**Crystals of space group R-3m that contain phosphorus and their calculated band gap, density and lattice parameter c**

For 7 crystals of space group R-3m that contain phosphorus, the following table gives the band gap, density and lattice parameter c as calculated with revTPSS in VASP.

```json
[
  {"crystal": "Ca3P2O8", "band gap (eV)": 5.73, "density (g/cm³)": 3.439, "c (Å)": 18.78},
  {"crystal": "Ca2MgP2O8", "band gap (eV)": 4.96, "density (g/cm³)": 3.398, "c (Å)": 18.22},
  {"crystal": "K4ZnP2", "band gap (eV)": 1.16, "density (g/cm³)": 1.972, "c (Å)": 26.14},
  {"crystal": "K4CdP2", "band gap (eV)": 0.98, "density (g/cm³)": 2.136, "c (Å)": 27.26},
  {"crystal": "AlP", "band gap (eV)": 0.73, "density (g/cm³)": 2.272, "c (Å)": 19.71},
  {"crystal": "K4SnP2", "band gap (eV)": 0.00, "density (g/cm³)": 2.146, "c (Å)": 27.38},
  {"crystal": "Fe2PBr", "band gap (eV)": 0.00, "density (g/cm³)": 6.322, "c (Å)": 17.22}
]
```

The table shows no clear relation between the lattice parameter c and the band gap. The mean band gap is 0.71 eV among the 3 crystals that contain potassium and 2.85 eV among the others.